# Minimum direct gap and ionisation energy for a set of films with (001) faces that contain oxygen

The table below lists the minimum direct gap and ionisation energy of 21 films with (001) faces that contain oxygen, all calculated at the PBE level with CP2K 2026.2. Structural relaxation had been carried out in advance with PBEsol.

| crystal | crystal structure | film | minimum direct gap (eV) | ionisation energy (eV) |
|---|---|---|---|---|
| HfO2(001) | rutile | 8.0 Å | 3.37 | 5.19 |
| MgZr2O5(001) | Cmcm | 10.4 Å | 4.01 | 5.39 |
| HfTiO4(001) | P2/c | 10.1 Å | 2.25 | 5.97 |
| NbNO(001) | P2_1/c | 10.2 Å | 1.61 | 6.80 |
| LaTaO4(001) | P2_1/c | 11.5 Å | 4.01 | 5.59 |
| SiO2(001) | P4_32_12 | 8.8 Å | 3.60 | 8.13 |
| ZrTiO4(001) | C2/m | 14.5 Å | 3.19 | 6.88 |
| Al2O3(001) | C2/m | 16.4 Å | 2.81 | 6.78 |
| MoPbO4(001) | I4_1/a | 9.0 Å | 2.60 | 6.94 |
| Ti2GeSnO8(001) | Immm | 9.8 Å | 1.26 | 7.11 |
| SiGeO4(001) | P-42_1m | 11.1 Å | 0.93 | 6.35 |
| YGaO3(001) | C2/m | 12.0 Å | 1.90 | 6.57 |
| YNbO4(001) | P2/c | 10.5 Å | 3.57 | 7.22 |
| Al2SiO5(001) | Cmcm | 4.5 Å | 2.88 | 5.14 |
| TiO2(001) | I4_1/amd | 14.3 Å | 1.76 | 6.21 |
| SrHfO3(001) | Pnma | 5.7 Å | 3.24 | 5.21 |
| AlGaO3(001) | C2/m | 22.2 Å | 1.97 | 6.78 |
| TiSiO4(001) | P2/c | 6.7 Å | 1.88 | 5.97 |
| NbAlO4(001) | C2/m | 6.2 Å | 3.73 | 6.89 |
| TiWO4(001) | P2_1/c | 9.8 Å | 0.52 | 4.76 |
| LaScO3(001) | Pnma | 11.3 Å | 3.71 | 5.49 |

The ionisation energy does not appear to follow the minimum direct gap in any consistent way here. A similar minimum direct gap does not guarantee a similar ionisation energy: NbAlO4(001) (3.73 eV) and LaScO3(001) (3.71 eV) have ionisation energies of 6.89 eV and 5.49 eV respectively. The extremes of ionisation energy are found in SiO2(001) (8.13 eV) and TiWO4(001) (4.76 eV). A mean ionisation energy of 5.46 eV is found for the 3 crystals that contain hafnium, and one of 6.39 eV for the remaining crystals.